**Surface energy and ionisation energy of films that contain hafnium**

We start with a table of 12 films that contain hafnium. Its columns show the surface energy and ionisation energy, each calculated with VASP at the PBEsol level.

| crystal | crystal structure | film | surface energy (J/m²) | ionisation energy (eV) |
|---|---|---|---|---|
| HfC(11-20) | P6_3mc | 5.7 Å | 2.140 | 3.5 |
| HfSiSe(100) | P4/nmm | 7.2 Å | 1.691 | 4.6 |
| Li2HfO3(010) | C2/c | 8.9 Å | 2.643 | 5.6 |
| SrHf2PbO6(100) | I-42m | 11.4 Å | 1.277 | 5.7 |
| Sr2ZrHfO6(100) | I4/m | 8.6 Å | 1.279 | 5.9 |
| ZrHfO4(001) | P2/c | 5.3 Å | 1.285 | 5.9 |
| HfCdO3(11-20) | R3c | 11.0 Å | 1.276 | 6.4 |
| HfZnO3(11-20) | R3c | 5.3 Å | 1.398 | 6.6 |
| HfO2(101) | P4_2/nmc | 5.8 Å | 1.224 | 6.6 |
| ZrHfS4(010) | P2_1/c | 6.3 Å | 0.481 | 6.7 |
| Hf2In2O7(010) | C2/m | 13.5 Å | 0.913 | 7.0 |
| Li2HfF6(10-10) | P-31m | 4.3 Å | 0.297 | 8.7 |

The highest ionisation energy in this table is that of Li2HfF6(10-10), 8.7 eV, while the lowest is that of HfC(11-20), 3.5 eV. Broadly speaking, where the surface energy is higher, the ionisation energy is lower. Not every pair follows this. The ionisation energy of HfZnO3(11-20) (6.6 eV) is higher than that of SrHf2PbO6(100) (5.7 eV), even though HfZnO3(11-20) has a higher surface energy, 1.398 J/m² against 1.277 J/m².